# Calculated volume per atom, minimum optical phonon frequency and density of crystals that contain indium

Calculations with GFN1-xTB in tblite gave the volume per atom, minimum optical phonon frequency and density of 7 crystals that contain indium, which are collected in this table.

\begin{tabular}{lrrrr}
\hline
crystal & structure & volume per atom (Å³) & min. optical phonon at Γ (cm⁻¹) & density (g/cm³) \\
\hline
In4SbAsP2 & I-42m & 28.6 & 14 & 5.21 \\
In4AsP3 & P3m1 & 27.0 & 29 & 4.83 \\
GaIn3P4 & P-4m2 & 25.3 & 52 & 4.42 \\
AlGa2In3P6 & Cm & 23.9 & 51 & 4.03 \\
In4AsN3 & P-43m & 19.4 & 48 & 6.16 \\
ScIn5N6 & P31m & 14.6 & 72 & 6.67 \\
ScGa6InN8 & P-42m & 12.8 & 81 & 5.61 \\
\hline
\end{tabular}

In most cases, a larger volume per atom went with a lower minimum optical phonon frequency. The tendency did not hold for GaIn3P4 and In4AsN3. GaIn3P4 had a volume per atom of 25.3 Å³ and a minimum optical phonon frequency of 52 cm⁻¹, while In4AsN3 had 19.4 Å³ and 48 cm⁻¹, so the larger volume per atom came with the higher minimum optical phonon frequency.